### Calculated surface energy, density of states near the Fermi level and work function of films that contain titanium

Below are surface energy, density of states near the Fermi level and work function for 7 films that contain titanium, as obtained from calculations with PBE in GPAW.

| crystal | crystal structure | film | surface energy (J/m²) | DOS within 0.2 eV of the Fermi level (states/eV per atom) | work function (eV) |
|---|---|---|---|---|---|
| TiW2(010) | Cmmm | 20.2 Å | 2.651 | 1.03 | 4.55 |
| TiMoSi4(110) | F222 | 6.1 Å | 2.295 | 0.62 | 4.24 |
| TiMoHN(11-20) | R3m | 5.9 Å | 2.273 | 0.71 | 3.45 |
| TiTa3(010) | Cmmm | 4.7 Å | 2.223 | 1.84 | 4.50 |
| TiNbRu2(110) | P4/mmm | 4.4 Å | 2.125 | 0.91 | 4.28 |
| ZrTiSi2(010) | P2_1/m | 3.7 Å | 1.837 | 0.74 | 4.02 |
| TiSi(100) | Cmmm | 10.9 Å | 1.565 | 0.68 | 3.87 |

The largest work function in the table belongs to TiW2(010) (4.55 eV), the smallest to TiMoHN(11-20) (3.45 eV). Crystals with a larger work function tend to have a higher density of states near the Fermi level as well. TiMoSi4(110) and TiMoHN(11-20) do not follow this tendency. TiMoSi4(110) has the larger work function (4.24 eV against 3.45 eV), but its density of states near the Fermi level is lower (0.62 states/eV per atom against 0.71 states/eV per atom).